We use VASP 6.6.1 with LDA to calculate the mean nearest-neighbour distance and density of states near the Fermi level of 8 crystals of space group Cmmm that contain tungsten. The table shows the results. We obtain the mean atomic mass from the formula, not from the calculations.

```json
[
  {"crystal": "WSiO4", "mean nearest-neighbour distance (Å)": 1.800, "DOS within 0.2 eV of the Fermi level (states/eV per atom)": 0.22, "mean atomic mass (u)": 46.0},
  {"crystal": "VWO4", "mean nearest-neighbour distance (Å)": 1.917, "DOS within 0.2 eV of the Fermi level (states/eV per atom)": 0.56, "mean atomic mass (u)": 49.8},
  {"crystal": "IrWO4", "mean nearest-neighbour distance (Å)": 1.958, "DOS within 0.2 eV of the Fermi level (states/eV per atom)": 0.27, "mean atomic mass (u)": 73.3},
  {"crystal": "CrWSi4", "mean nearest-neighbour distance (Å)": 2.520, "DOS within 0.2 eV of the Fermi level (states/eV per atom)": 0.11, "mean atomic mass (u)": 58.0},
  {"crystal": "W2SiGe", "mean nearest-neighbour distance (Å)": 2.534, "DOS within 0.2 eV of the Fermi level (states/eV per atom)": 0.66, "mean atomic mass (u)": 117.1},
  {"crystal": "NbW5", "mean nearest-neighbour distance (Å)": 2.718, "DOS within 0.2 eV of the Fermi level (states/eV per atom)": 0.40, "mean atomic mass (u)": 168.7},
  {"crystal": "NbW", "mean nearest-neighbour distance (Å)": 2.754, "DOS within 0.2 eV of the Fermi level (states/eV per atom)": 0.57, "mean atomic mass (u)": 138.4},
  {"crystal": "ZrW", "mean nearest-neighbour distance (Å)": 2.824, "DOS within 0.2 eV of the Fermi level (states/eV per atom)": 1.14, "mean atomic mass (u)": 137.5}
]
```

At 1.14 states/eV per atom, the density of states near the Fermi level of ZrW is the highest density of states near the Fermi level in the table. The lowest density of states near the Fermi level belongs to CrWSi4, with 0.11 states/eV per atom. Most crystals follow one pattern here: the higher the density of states near the Fermi level, the larger the mean nearest-neighbour distance. VWO4 does not follow this trend. Its density of states near the Fermi level is higher than that of CrWSi4 (0.56 states/eV per atom against 0.11 states/eV per atom), but its mean nearest-neighbour distance is smaller (1.917 Å against 2.520 Å).